Below are 7 crystals of two elements. Their minimum direct gap and effective electron mass were computed at the HISS level with the unnamed code. Before these calculations, all structures had been relaxed with HSE06+D3. The mean atomic masses require no calculation. They are taken from the formulas.

```
crystal	structure	mean atomic mass (u)	minimum direct gap (eV)	electron mass (mₑ)
Bi2Te3	R3m	160	0.8	0.12
Se2C	P4_2/mnm	57	3.5	1.19
SnF4	C2/c	39	6.7	0.56
SiS2	CdI2 type	31	3.3	0.38
CS2	rutile	25	4.4	1.49
CO2	Cmce	15	9.8	0.71
CO2	rutile	15	9.8	0.71
```

We now average the minimum direct gap over two groups. For the 4 crystals that contain carbon, the mean is 6.9 eV. For all others it is 3.6 eV. The minimum direct gap and the mean atomic mass are roughly opposed here. A larger minimum direct gap generally comes with a lower mean atomic mass. An example against the trend is Se2C compared with SiS2. With 3.5 eV against 3.3 eV, Se2C has the larger minimum direct gap. Its mean atomic mass, however, is higher: 57 u against 31 u.